Crystals of space group Cm: formation energy and effective hole mass

Below are the formation energy and effective hole mass of 7 crystals of space group Cm. All values were calculated with PBE+D3(BJ) using Quantum ESPRESSO 7.5.

```
crystal      formation energy (eV/atom)  hole mass (mₑ)
ZnCdBr2Cl2                        -1.13             1.1
AlInS3                            -0.86             0.8
Bi2I5Br                           -0.83             1.2
Bi2IBr                            -0.56             0.5
GaIn2Se2S                         -0.53             0.2
AlGa2In3Se6                       -0.49             0.3
GaAsP2                            -0.03             0.3
```

Formation energy ranges from -1.13 eV/atom for ZnCdBr2Cl2 to -0.03 eV/atom for GaAsP2. In most cases, the crystals whose formation energy is higher have a smaller effective hole mass.

GaAsP2 and GaIn2Se2S go against this tendency. The formation energy of GaAsP2 is higher (-0.03 eV/atom against -0.53 eV/atom), but its effective hole mass is larger (0.3 mₑ against 0.2 mₑ). Averaged over the 3 crystals that contain gallium, the formation energy is -0.35 eV/atom. For the rest it is -0.84 eV/atom.

Calculations of this kind do not show whether all of these crystals can be made, and some of them exist only on paper.